The substitution energy and distance to the site's neighbours of tellurium-doped crystals from calculation

All values in the table were calculated with PET-OMat-S in UPET and give the substitution energy and distance to the site's neighbours of 6 tellurium-doped crystals.

| crystal | crystal structure | defect | substitution energy (eV) | mean distance to neighbours (Å) |
|---|---|---|---|---|
| Al3AsP2 | P3m1 | Te-doped, cell of 24 atoms | 0.737 | 2.67 |
| Bi4SeS | P-3m1 | Te-doped, cell of 36 atoms | 0.197 | 3.14 |
| Zn2Sn2Sb3As | C2 | Te-doped, cell of 32 atoms | -0.294 | 2.89 |
| CaCuAs | P6_3/mmc | Te-doped, cell of 24 atoms | 0.372 | 2.58 |
| SrCuO2 | P4/mmm | Te-doped, cell of 32 atoms | 0.037 | 2.06 |
| Mg4AsCl5 | P-62m | Te-doped, cell of 30 atoms | 2.532 | 2.71 |

In the table, the highest substitution energy belongs to Te-doped Mg4AsCl5 (2.532 eV) and the lowest substitution energy to Te-doped Zn2Sn2Sb3As (-0.294 eV). For these crystals, substitution energy and distance to the site's neighbours are not clearly related.

The defects are neutral, and their energies refer to atoms exchanged with the pure elements.